Calculated with PBE in SIESTA, the minimum direct gap, effective electron mass and effective hole mass of 6 crystals that contain bismuth are collected in the table below. Before these calculations, all structures were relaxed with r2SCAN. The column for mean atomic mass is derived from the formula alone.

| crystal | minimum direct gap (eV) | mean atomic mass (u) | electron mass (mₑ) | hole mass (mₑ) |
|---|---|---|---|---|
| ScAl2BiO6 (P-3m1) | 2.616 | 40 | 0.45 | 1.256 |
| YAl2BiO6 (P-3m1) | 2.485 | 45 | 0.44 | 1.408 |
| AlBiO3 (P6_3/mmc) | 1.615 | 57 | 0.26 | 1.206 |
| KHf2BiO6 (Amm2) | 3.902 | 70 | 1.09 | 1.775 |
| Ag3BiS3 (R3c) | 1.423 | 90 | 0.42 | 0.472 |
| ZrCoBi (half-Heusler) | 1.708 | 120 | 1.67 | 1.227 |

Where the effective hole mass is larger, the minimum direct gap tends to be larger too. Compared with ScAl2BiO6, YAl2BiO6 has the larger effective hole mass (1.408 mₑ against 1.256 mₑ), yet its minimum direct gap, at 2.485 eV against 2.616 eV, is smaller. The largest effective hole mass in the table belongs to KHf2BiO6 (1.775 mₑ), the smallest to Ag3BiS3 (0.472 mₑ).